The following table gives density and formation energy for 8 crystals that contain molybdenum. The values were obtained with LDA, as implemented in CP2K 2026.2.

```
crystal     structure  density (g/cm³)  formation energy (eV/atom)
Mo4Te2SeS5         Pm            6.326                       -0.80
MoSnS4          P-6m2            5.058                       -0.54
Mo2TeSe3        P-6m2            7.376                       -0.54
MoTe2             R3m            7.810                       -0.21
MoTe2          P2_1/m            7.837                       -0.20
Mo2SbP          P-6m2            8.772                       -0.20
Mo2C             Pbcn            9.370                       -0.15
CoNiMo2          Pmmm           10.406                        0.01
```

Crystals with a higher density mostly have a higher formation energy as well. Mo4Te2SeS5 does not follow this tendency: its density is higher than that of MoSnS4 (6.326 g/cm³ compared with 5.058 g/cm³), yet its formation energy is lower (-0.80 eV/atom compared with -0.54 eV/atom). The formation energy ranges from -0.80 eV/atom for Mo4Te2SeS5 to 0.01 eV/atom for CoNiMo2.